Calculated work function, surface energy and density of states near the Fermi level for films that contain silicon

For this part of the report, 7 films that contain silicon were calculated with PBE in GPAW, and their work function, surface energy and density of states near the Fermi level are given in the table.

```
crystal        crystal structure    film  work function (eV)  surface energy (J/m²)  DOS within 0.2 eV of the Fermi level (states/eV per atom)
NiPtSiGe(100)               P2_1   9.7 Å               4.662                    0.6                                                        0.5
HfNi2Si2(100)             I4/mmm   7.5 Å               4.674                    2.2                                                        0.8
NiIrSi2(010)              Pmc2_1   6.0 Å               4.805                    2.6                                                        0.6
MoSiGe(010)               P2_1/m   6.8 Å               4.555                    1.9                                                        0.4
Ti2SiTe6(010)               C2/m   5.4 Å               4.833                    0.5                                                        0.9
VWSi4(110)                  C2/m  11.9 Å               4.936                    2.2                                                        0.5
NiSi(001)                  P2_13   4.5 Å               4.736                    0.9                                                        0.4
```

Sorting the crystals by surface energy did not bring them into any recognisable order of work function.